Each of the 8 films that contain magnesium in the table was calculated with SevenNet-l3i5 in SevenNet 0.13.0, and the columns give the surface energy and mean nearest-neighbour distance that came out.

```
crystal,crystal structure,film,surface energy (J/m²),mean nearest-neighbour distance (Å)
MgTe(10-10),NiAs type,18.1 Å,0.29,2.956
Mg3Cd3Te2SeS3(10-10),P31m,6.5 Å,0.30,2.517
Mg2TeS(010),Cm,10.8 Å,0.32,2.519
MgSi(010),P-1,5.8 Å,0.50,2.569
Li4Mg2GaAu(11-20),R3m,6.9 Å,0.51,2.722
MgZnO2(001),I4_1/amd,10.6 Å,0.68,2.120
Mg2Pt3O8(0001),R-3m,4.8 Å,0.70,1.970
MgBeO2(11-20),P3m1,4.5 Å,0.77,1.670
```

MgTe(10-10) has the largest mean nearest-neighbour distance in the table, at 2.956 Å, and MgBeO2(11-20) has the smallest mean nearest-neighbour distance, at 1.670 Å. Most crystals with a larger mean nearest-neighbour distance show a lower surface energy, but this holds as a tendency rather than a rule. An example that breaks the trend is Li4Mg2GaAu(11-20), which has a larger mean nearest-neighbour distance than Mg3Cd3Te2SeS3(10-10) (2.722 Å and 2.517 Å) but a surface energy that is higher (0.51 J/m² and 0.30 J/m²).